# Computed minimum optical phonon frequency and elastic constant C44 for crystals that contain chromium

The table below lists the minimum optical phonon frequency and elastic constant C44 of 7 crystals that contain chromium, calculated with r2SCAN in the unnamed code.

```
crystal   structure  min. optical phonon at Γ (cm⁻¹)  C44 (GPa)
Cr3Si         Pm-3n                            221.6     157.17
Ti2CrPt     Heusler                            205.9      59.95
Cr3Ge2        P-6m2                            113.0      62.64
CrBiO3          R32                             86.5      52.39
Ta8Cr        I4/mmm                             75.6      62.73
Nb5Cr4W      P4/mmm                             38.4      34.76
CsLiCrO4      F-43m                            -37.6      20.70
```

The highest elastic constant C44 belongs to Cr3Si (157.17 GPa), the lowest to CsLiCrO4 (20.70 GPa). There is a general tendency for the elastic constant C44 to be higher when the minimum optical phonon frequency is higher. Compared with Ta8Cr, Ti2CrPt has a higher minimum optical phonon frequency (205.9 cm⁻¹ versus 75.6 cm⁻¹) but a lower elastic constant C44 (59.95 GPa versus 62.73 GPa), contrary to the general pattern.

In the table of phonon frequencies, a negative value denotes an imaginary frequency, which indicates that the structure is not stable in this form.